**Crystals of space group P3m1: minimum direct gaps**

The following table gives minimum direct gaps for 14 crystals of space group P3m1, as calculated by VASP at the r2SCAN level. Before the property calculations, each structure was relaxed with rev-vdW-DF2. Mean atomic masses are obtained from the formulas and are independent of the calculations.

```
crystal      minimum direct gap (eV)  mean atomic mass (u)
ZrSO                             2.5                  46.4
GeBi3SbSe7                       0.4                 114.5
InBiS2                           1.9                  97.0
CaPb2I6                          2.8                 135.1
W2TeS3                           1.1                  98.6
W2Mo2Te5Se3                      0.7                 119.5
WMoTe3S                          0.4                 115.8
ZrSnSe2S2                        1.2                  72.0
GeBi3SbS7                        0.8                  87.1
Mo2SeS3                          1.4                  61.2
CdPb2I6                          2.6                 143.1
W2TeSe3                          1.2                 122.0
GeBi3SbTe7                       0.5                 142.9
W3MoSe3S5                        1.3                  87.1
```

In the series GeBi3SbS7 0.8 eV, GeBi3SbSe7 0.4 eV, GeBi3SbTe7 0.5 eV, one element is replaced by the next heavier member of its group. Minimum direct gap does not change monotonically. In this table, minimum direct gap does not follow mean atomic mass in any clear way. With mean atomic mass values of 143.1 u and 142.9 u, CdPb2I6 and GeBi3SbTe7 are close in mean atomic mass. Their minimum direct gap differs clearly: 2.6 eV against 0.5 eV. Mean minimum direct gap: 0.6 eV for the 3 crystals that contain germanium, 1.6 eV for the rest.